I ran PET-OMat-S calculations in UPET for 12 crystals that contain vanadium, and the table gives their shear modulus, longitudinal speed of sound and transverse speed of sound. Unlike the other columns, the mean atomic mass follows from the formula alone and needs no calculation.

| crystal | structure | shear modulus (GPa) | longitudinal speed of sound (km/s) | mean atomic mass (u) | transverse speed of sound (km/s) |
|---|---|---|---|---|---|
| V3CN2 | C2/m | 164 | 9.220 | 32.14 | 5.212 |
| TiVN2 | P-3m1 | 154 | 9.165 | 31.71 | 5.193 |
| Nb3VB4 | Pm | 192 | 8.578 | 46.61 | 5.230 |
| V3Al2N | P4_132 | 116 | 8.220 | 36.80 | 4.792 |
| Zr2NbVO8 | Cmm2 | 76 | 7.571 | 37.86 | 3.879 |
| NbVO4 | Imm2 | 23 | 6.657 | 34.64 | 2.731 |
| VNi3 | Pmmn | 89 | 6.180 | 56.76 | 3.246 |
| MgNbVO6 | Cm | 36 | 5.925 | 29.35 | 3.014 |
| Ta3VO8 | Cmmm | 82 | 5.917 | 60.15 | 3.142 |
| Ti2V2SiGe3 | Fmm2 | 59 | 5.897 | 55.45 | 3.106 |
| ZrVZn | Imma | 57 | 5.308 | 69.18 | 2.905 |
| Sr2VSbO6 | Amm2 | 32 | 4.991 | 44.39 | 2.660 |

Where the transverse speed of sound is higher, the shear modulus is mostly higher too. An exception to this is Zr2NbVO8. Its transverse speed of sound (3.879 km/s) is higher than that of VNi3 (3.246 km/s), yet its shear modulus (76 GPa) is lower than the 89 GPa of VNi3. For the crystals that contain nitrogen, 3 in all, the mean transverse speed of sound comes to 5.066 km/s, against 3.324 km/s for the remaining ones.